### Maximum zone-centre phonon frequency without LO shift, mean nearest-neighbour distance and elastic constant C33 for a set of crystals of space group P6_3/mmc that contain sulfur

The table lists the maximum zone-centre phonon frequency without LO shift, mean nearest-neighbour distance and elastic constant C33 of 13 crystals of space group P6_3/mmc that contain sulfur, all calculated with PBEsol in VASP.

```
crystal	max. phonon at Γ, no LO shift (cm⁻¹)	mean nearest-neighbour distance (Å)	C33 (GPa)
AlAuS2	502	2.311	352.04
Nb2SN	541	2.275	313.05
GaCuS2	460	2.197	294.36
Ga2CS	460	2.272	287.24
Nb2SiS	400	2.515	255.96
KNbS2	414	2.634	165.77
AlInS3	450	2.415	161.77
NaNbS2	420	2.559	143.78
LiNbS2	463	2.489	135.81
NaLiS2	481	2.423	61.14
CsLiS	360	2.817	52.43
NaLiS	442	2.567	32.58
Cs2S	154	3.483	23.72
```

Where the mean nearest-neighbour distance was larger, the elastic constant C33 was usually lower. KNbS2 and NaLiS2 went against this. With a mean nearest-neighbour distance of 2.634 Å, KNbS2 exceeded NaLiS2, at 2.423 Å, yet the elastic constant C33 of KNbS2 was 165.77 GPa and thus higher than the 61.14 GPa of NaLiS2. The calculated elastic constant C33 was highest for AlAuS2 (352.04 GPa) and lowest for Cs2S (23.72 GPa).